Films that contain oxygen and their mean nearest-neighbour distance and surface energy

Listed here are 14 films that contain oxygen together with their mean nearest-neighbour distance and surface energy. The calculations used PET-MAD-S 1.6 as implemented in UPET.

```
crystal         crystal structure    film  mean nearest-neighbour distance (Å)  surface energy (J/m²)
MgZnO2(11-20)                P3m1   8.2 Å                                 1.92                  1.353
SrCrO4(001)                P2_1/c  10.3 Å                                 1.78                  0.393
HfTiW2O8(010)                Cmmm   3.4 Å                                 1.93                  1.540
Cd2SnO4(010)                 Pbam   5.0 Å                                 2.09                  1.097
HfWO4(100)                 Pmn2_1   9.1 Å                                 1.94                  1.231
Al3GaO6(11-20)                R-3   4.8 Å                                 1.75                  1.424
SrZrO3(001)                  Pnma   8.6 Å                                 2.12                  1.363
ZnBeO2(110)                 I-42d   4.5 Å                                 1.64                  1.317
TiO2(010)                    Pbca   4.6 Å                                 1.83                  0.919
ZrHfO4(110)                I4_1/a   3.6 Å                                 1.99                  1.101
LiBiO3(11-20)                R-3c   5.5 Å                                 1.98                  1.115
In2O3(10-11)                 R-3c   9.2 Å                                 2.07                  1.732
SnSiO4(100)               P-42_1m   6.8 Å                                 1.74                  1.124
Cs2O(001)                    Pnnm   4.2 Å                                 2.78                  0.188
```

No clear trend links mean nearest-neighbour distance to surface energy in this set. Close in mean nearest-neighbour distance, at 2.09 Å and 2.07 Å, the crystals Cd2SnO4(010) and In2O3(10-11) are far apart in surface energy, at 1.097 J/m² and 1.732 J/m².